## Calculated bulk modulus, maximum zone-centre phonon frequency without LO shift and density for crystals of space group P2_1/c

For 16 crystals of space group P2_1/c, the bulk modulus, maximum zone-centre phonon frequency without LO shift and density were calculated with SevenNet-0 using SevenNet 0.13.0, and the results are collected below.

```
crystal     bulk modulus (GPa)  max. phonon at Γ, no LO shift (cm⁻¹)  density (g/cm³)
TiNbO4                   249.8                                506.81            5.392
NbRuO4                   234.0                                600.84            6.735
HfTaO4                   200.6                                560.63            9.421
Zn2SiSnO6                197.9                                745.50            6.237
ScTaO4                   165.6                                824.86            6.674
NiPdGe2                  117.1                                226.20            8.514
CdGeN2                   112.8                                691.04            6.117
SrLa2SnO6                 83.0                                587.53            5.998
LuTaO4                    77.5                                827.59            9.286
Mg3N2O8                   73.7                                977.62            2.634
Al9Ru2                    73.5                                319.78            4.099
LuScAl2S6                 69.8                                406.69            3.828
LuScAl2Se6                56.2                                326.25            5.242
GeSnN2                    33.7                                646.46            5.441
Rb2SrSnBr6                15.0                                144.51            3.614
Rb2BaSrBr6                13.5                                130.64            3.439
```

A higher density tends to come with a higher bulk modulus in this table. LuTaO4 does not fit this tendency. Its density is higher than that of TiNbO4 (9.286 g/cm³ against 5.392 g/cm³), yet its bulk modulus is lower (77.5 GPa against 249.8 GPa).

Not every crystal here has necessarily been made. Calculations like these cannot tell which ones can be, and some exist only on paper.